Crystals of space group R3m that contain arsenic: calculated volume per atom, elastic constant C12 and minimum optical phonon frequency

For 12 crystals of space group R3m that contain arsenic, the volume per atom, elastic constant C12 and minimum optical phonon frequency were obtained from MACE-MPA-0 calculations in MACE and are collected in the following table.

```
crystal      volume per atom (Å³)  C12 (GPa)  min. optical phonon at Γ (cm⁻¹)
B5As2P2N                    11.52      231.2                               88
Al5As2P2N                   19.57       84.3                               55
Ga5As2P2N                   20.06       64.8                               45
GaInAsN                     19.49       52.9                               66
CaAsCN                      21.42       29.3                              115
Al3Ga2As3P2                 22.36       58.6                               50
GaSbAsP                     28.10       20.4                               22
AlGa3Sb3As                  28.31       33.3                               39
Fe2SbAsO6                   14.06      107.9                               39
Ga4BSb2As3                  23.72       41.0                               36
Al3GaIn3As7                 25.96       43.7                               27
LaLuBiAs                    29.58       35.1                               91
```

On the whole, crystals with a higher elastic constant C12 are found to have a smaller volume per atom. Contrary to this tendency, Al3GaIn3As7 has a higher elastic constant C12 than CaAsCN (43.7 GPa against 29.3 GPa), while its volume per atom is larger (25.96 Å³ against 21.42 Å³).

Averaged over the 7 crystals that contain gallium, the elastic constant C12 is 45.0 GPa. For the rest of the table, the average is 97.6 GPa. In the series B5As2P2N 231.2 GPa, Al5As2P2N 84.3 GPa, Ga5As2P2N 64.8 GPa, only one element changes, moving down a group of the periodic table, and the elastic constant C12 decreases at each step. The elastic constant C12 ranges from 20.4 GPa for GaSbAsP to 231.2 GPa for B5As2P2N.